Point defects in crystals that contain oxygen: maximum atomic spin moment and gap between filled and empty levels

Here we look at 11 point defects in crystals that contain oxygen. For each one, the table gives the maximum atomic spin moment and gap between filled and empty levels, calculated with PBEsol using CP2K 2026.2.

```
crystal    crystal structure                            defect  max. spin moment of an atom (μB)  gap between filled and empty levels (eV)
BaSb2O6                P-31m        Si-doped, cell of 27 atoms                             0.172                                       0.0
Sc2Ti2O7                C2/m                          16.7% Pb                             0.424                                       0.2
CaNi2O4               I4_1/a      Ca vacancy, cell of 27 atoms                             0.782                                       0.0
Sr2ZrTiO6               I4/m                           16.7% F                             0.802                                       0.0
MgV2O6                  C2/m                           8.33% N                             0.870                                       1.0
ScGaO3                   R3c        Ti-doped, cell of 40 atoms                             0.907                                       0.0
SrSO3                 P2_1/m         V-doped, cell of 30 atoms                             0.947                                       1.1
In3BiO6                   R3        Ce-doped, cell of 30 atoms                             1.023                                       0.6
Ni3TeO6                   R3  O interstitial, cell of 41 atoms                             1.504                                       0.0
GeO2                  rutile                            25% Fe                             1.693                                       0.0
LaAlO3                  R-3c        Ta-doped, cell of 40 atoms                             1.890                                       0.0
```

Knowing the gap between filled and empty levels of a crystal here does not tell you much about its maximum atomic spin moment. The largest maximum atomic spin moment belongs to Ta-doped LaAlO3 (1.890 μB), and the smallest to Si-doped BaSb2O6 (0.172 μB).